### Point defects in crystals that contain carbon, with maximum shift of a host atom and density of states near the Fermi level

For each of 7 point defects in crystals that contain carbon, maximum shift of a host atom and density of states near the Fermi level are given. These were obtained with PBE, run in CP2K 2026.2.

```
crystal,crystal structure,defect,max. shift of a host atom (Å),DOS within 0.4 eV of the Fermi level (states/eV per atom)
Ge3C,P3m1,"Ge vacancy (site 6 of 6), cell of 31 atoms",2.13,0.2
Si4GeC,Imm2,"Si-on-Ge antisite, cell of 30 atoms",0.11,0.1
Si3Ge2Sn2C3,P3m1,"Li interstitial, cell of 31 atoms",0.11,0.1
TaC,P6_3mc,"Ta vacancy (site 1 of 2), cell of 31 atoms",0.11,0.4
Si5Ge2C3,R3m,"Ge-on-Si antisite (site 1 of 5), cell of 30 atoms",0.15,0.2
Si3Ge4C,P3m1,"Si vacancy (site 1 of 3), cell of 31 atoms",0.37,0.1
Si2GeC,P3m1,"Ge vacancy (site 2 of 3), cell of 35 atoms",0.53,0.1
```

No consistent trend links the density of states near the Fermi level to the maximum shift of a host atom across these crystals.